## Worked example: the formation energy, effective electron mass and effective hole mass of crystals of three elements

For 6 crystals of three elements, the formation energy, effective electron mass and effective hole mass were computed with revPBE+D3(BJ). The program used was SIESTA. The table summarises the results. Only the mean atomic mass is not a calculated quantity here, as it follows from the formula.

| crystal | structure | formation energy (eV/atom) | electron mass (mₑ) | mean atomic mass (u) | hole mass (mₑ) |
|---|---|---|---|---|---|
| K2Na3F5 | R-3m | -2.92 | 0.56 | 24 | 3.3 |
| ZnAu2O4 | I4_1/amd | -0.19 | 1.11 | 75 | 1.2 |
| ZnSiN2 | Pna2_1 | -0.99 | 0.34 | 30 | 1.2 |
| ZnSnN2 | Pna2_1 | -0.13 | 0.05 | 53 | 0.2 |
| ZnSiN2 | R3m | -0.66 | 0.24 | 30 | 0.6 |
| ZnGeN2 | Pna2_1 | -0.34 | 0.18 | 42 | 0.5 |

Of the crystals in the table, ZnSnN2 has the highest formation energy, -0.13 eV/atom, and K2Na3F5 has the lowest, -2.92 eV/atom. When we compare formation energy and mean atomic mass, we find that the two tend to rise together: a higher formation energy mostly goes with a higher mean atomic mass. The trend does not hold for ZnSnN2 and ZnAu2O4. Although the formation energy of ZnSnN2 is higher (-0.13 eV/atom compared with -0.19 eV/atom), its mean atomic mass of 53 u is lower than the 75 u of ZnAu2O4. The series ZnSiN2 (Pna2_1) -0.99 eV/atom, ZnGeN2 -0.34 eV/atom, ZnSnN2 -0.13 eV/atom is instructive. Only one element changes, moving down a group of the periodic table, and the formation energy rises at every step.